**Bulk modulus and mean nearest-neighbour distance computed for a set of crystals that contain titanium**

This table gives computed bulk modulus and mean nearest-neighbour distance for 11 crystals that contain titanium. The calculations used MACE-MPA-0 as implemented in MACE 0.3.16.

| crystal | bulk modulus (GPa) | mean nearest-neighbour distance (Å) |
|---|---|---|
| Ti3V2Ge3 (P6_3/mcm) | 160 | 2.57 |
| TiPtSi2 (Pmn2_1) | 147 | 2.52 |
| TiTa5C6 (Cmmm) | 359 | 2.21 |
| TiMo3 (Pm-3n) | 210 | 2.59 |
| TiVO4 (Pmmm) | 192 | 1.96 |
| Ti4CN3 (C2/m) | 271 | 2.11 |
| ZrTiS2O2 (Cmmm) | 105 | 2.20 |
| BaSrTiRuO6 (P4/nmm) | 164 | 2.15 |
| Ti2AgSbO6 (R3) | 36 | 1.98 |
| TiB (rock salt) | 190 | 2.25 |
| HfTiPb2O6 (Amm2) | 114 | 2.03 |

The bulk modulus reaches its maximum of 359 GPa for TiTa5C6. Its minimum, 36 GPa, belongs to Ti2AgSbO6. In this set, the bulk modulus does not follow the mean nearest-neighbour distance in any clear way. TiTa5C6 and ZrTiS2O2 nearly match in mean nearest-neighbour distance (2.21 Å against 2.20 Å). In bulk modulus they differ clearly (359 GPa against 105 GPa).